# Calculated volume per atom and density of crystals of space group Pmmm

For 13 crystals of space group Pmmm, the volume per atom and density were calculated with PET-OMAD-S, using UPET, and the results are collected in the following table. Unlike the other columns, the mean atomic mass is obtained from the formula alone and was not calculated.

| crystal | volume per atom (Å³) | density (g/cm³) | mean atomic mass (u) |
|---|---|---|---|
| TaVSiGe | 14.666 | 9.41 | 83.15 |
| HfNb3Si4 | 15.885 | 7.44 | 71.19 |
| Sc3InN4 | 11.509 | 5.51 | 38.21 |
| Zr3HfO8 | 10.748 | 7.47 | 48.35 |
| Zr2TaVSi4 | 15.757 | 6.94 | 65.83 |
| SiGePb2O8 | 11.569 | 7.69 | 53.59 |
| LiGaS2 | 21.287 | 2.75 | 35.20 |
| Sc4AlInN6 | 10.962 | 5.12 | 33.81 |
| Hf7VSi8 | 16.660 | 9.50 | 95.32 |
| ReW2TeO12 | 14.088 | 6.43 | 54.59 |
| Ti2TaVSi4 | 14.178 | 6.44 | 55.00 |
| Al3GaAu2 | 18.692 | 8.06 | 90.77 |
| Hf2TaVSi4 | 15.632 | 9.31 | 87.65 |

- The highest density in the table is found for Hf7VSi8, at 9.50 g/cm³, and the lowest density for LiGaS2, at 2.75 g/cm³.
- Crystals with a higher mean atomic mass are generally found to have a higher density as well, although the trend is not followed in every case.
- If Zr2TaVSi4 is compared with SiGePb2O8, the tendency is seen to be reversed. The mean atomic mass of Zr2TaVSi4 (65.83 u) is higher than that of SiGePb2O8 (53.59 u), whereas its density (6.94 g/cm³) is lower than that of SiGePb2O8 (7.69 g/cm³).
- The atoms of Zr2TaVSi4 are heavier than those of SiGePb2O8, yet Zr2TaVSi4 has the lower density. The reason is that they take up more room (15.757 Å³ against 11.569 Å³), and density is the mean atomic mass divided by the volume per atom.
- The 7 crystals that contain silicon have a mean density of 8.10 g/cm³, whereas the mean for the others is 5.89 g/cm³.
- The series Ti2TaVSi4 6.44 g/cm³, Zr2TaVSi4 6.94 g/cm³, Hf2TaVSi4 9.31 g/cm³ may be considered. A single element is replaced by the next one down its group each time, and the density is found to increase at every step.